# Fermi velocity and density of states near the Fermi level of crystals of space group Pmmm

For 11 crystals of space group Pmmm, the Fermi velocity and density of states near the Fermi level were calculated with PBEsol using GPAW 26.7.0. The results are collected in the following table. The crystal structures had been relaxed with PBE beforehand. No calculation is involved in the mean atomic mass, which is fixed by the chemical formula.

\begin{tabular}{lrrr}
\hline
crystal & mean Fermi velocity (×10⁵ m/s) & mean atomic mass (u) & DOS within 0.2 eV of the Fermi level (states/eV per atom) \\
\hline
ZrTiSiGe & 3.710 & 60 & 0.547 \\
HfTiSi2 & 4.335 & 71 & 0.518 \\
Al2NiPt & 7.490 & 77 & 0.376 \\
ZrTiSi2 & 4.407 & 49 & 0.525 \\
MnFeNi2 & 2.917 & 57 & 0.958 \\
TiNbSiGe & 4.591 & 60 & 0.607 \\
TaNbSiGe & 7.140 & 94 & 0.475 \\
CoAgW2 & 3.118 & 134 & 0.953 \\
TiNbSi2 & 4.486 & 49 & 0.606 \\
TiVSi2 & 3.607 & 39 & 0.698 \\
CoNiMo2 & 3.287 & 77 & 0.836 \\
\hline
\end{tabular}

Ordering the crystals by density of states near the Fermi level shows that the Fermi velocity mostly runs the other way. Those with a higher density of states near the Fermi level usually have a lower Fermi velocity. The trend does not hold for all pairs. The density of states near the Fermi level of TiNbSiGe is higher than that of HfTiSi2 (0.607 states/eV per atom against 0.518 states/eV per atom), but its Fermi velocity is higher (4.591 ×10⁵ m/s against 4.335 ×10⁵ m/s). Among the entries, MnFeNi2 has the highest density of states near the Fermi level, at 0.958 states/eV per atom, and Al2NiPt has the lowest density of states near the Fermi level, at 0.376 states/eV per atom. Averaged over the 7 crystals that contain silicon, the density of states near the Fermi level is 0.568 states/eV per atom. The average for the other crystals is 0.781 states/eV per atom.